In the table, 15 crystals of space group Pm are given with their density, bulk modulus and volume per atom, which were obtained from SevenNet-l3i5+D3(BJ) calculations in SevenNet. Mean atomic masses are taken from the formulas and are not results of the calculations.

\begin{tabular}{lrrrr}
\hline
crystal & mean atomic mass (u) & density (g/cm³) & bulk modulus (GPa) & volume per atom (Å³) \\
\hline
Li2C2SN2O & 14.2 & 1.61 & 22.26 & 14.736 \\
ScGaInN3 & 45.3 & 5.44 & 147.90 & 13.819 \\
Gd3YSc4O12 & 46.6 & 6.21 & 164.36 & 12.464 \\
ZnSn5O6 & 62.9 & 5.98 & 33.11 & 17.459 \\
ZrHfSeS5 & 63.6 & 5.10 & 30.48 & 20.709 \\
Ga4Se3S & 68.5 & 4.77 & 33.96 & 23.818 \\
WMo3Te2S6 & 76.6 & 6.70 & 62.88 & 18.996 \\
TiPtSe2S2 & 77.5 & 6.66 & 55.80 & 19.312 \\
Ga8Te3Se3S2 & 77.6 & 4.94 & 24.53 & 26.083 \\
WMo3Te2SeS5 & 80.5 & 6.96 & 58.40 & 19.214 \\
Mo4TeSe6S & 84.8 & 6.97 & 47.24 & 20.195 \\
GaInSe2 & 85.6 & 5.26 & 29.43 & 27.014 \\
ZrHfSe3S & 89.8 & 6.22 & 37.51 & 23.975 \\
In4Se3S & 91.0 & 5.22 & 29.55 & 28.953 \\
In8Te3Se3S2 & 100.1 & 5.34 & 24.86 & 31.117 \\
\hline
\end{tabular}

Crystals with a higher bulk modulus tend to have a higher density as well. An exception is found for Gd3YSc4O12 and Mo4TeSe6S: the bulk modulus of Gd3YSc4O12 is higher (164.36 GPa against 47.24 GPa), yet its density is lower (6.21 g/cm³ against 6.97 g/cm³).

Among the listed crystals, 11 contain sulfur. Their mean bulk modulus is 38.86 GPa, against 93.70 GPa for the others. Of all crystals in the table, Li2C2SN2O has the lowest bulk modulus (22.26 GPa) and Gd3YSc4O12 the highest (164.36 GPa).